Below you'll find density and mean nearest-neighbour distance of 7 crystals that contain titanium, as calculated with SevenNet-0 in SevenNet. Unlike the other columns, the mean atomic mass follows from the formula alone.

| crystal | structure | density (g/cm³) | mean atomic mass (u) | mean nearest-neighbour distance (Å) |
|---|---|---|---|---|
| Ti2TaPd3Ge3 | Amm2 | 9.39 | 90.43 | 2.5757 |
| Ba4TiSn3O12 | Im-3m | 6.66 | 57.27 | 2.2257 |
| Sr2TiSnO6 | P4/mmm | 5.56 | 43.78 | 2.1488 |
| Ti3Cu | Cu3Au type | 5.49 | 51.79 | 2.8091 |
| TiO2 | P2_1/c | 4.46 | 26.62 | 1.9154 |
| ZrTiV2O8 | C222 | 4.13 | 30.75 | 1.9418 |
| Ti4H7F | P-43m | 4.05 | 18.13 | 1.9177 |

Mostly, the crystals with a larger mean nearest-neighbour distance also show a higher mean atomic mass. Compare Ti3Cu with Ti2TaPd3Ge3: Ti3Cu has the larger mean nearest-neighbour distance, 2.8091 Å against 2.5757 Å, while its mean atomic mass of 51.79 u is lower than the 90.43 u of Ti2TaPd3Ge3. Of all entries, Ti3Cu shows the largest mean nearest-neighbour distance, 2.8091 Å, and TiO2 the smallest, 1.9154 Å.

Some of the crystals listed exist only on paper, and calculations of this kind do not settle whether all of them can be made.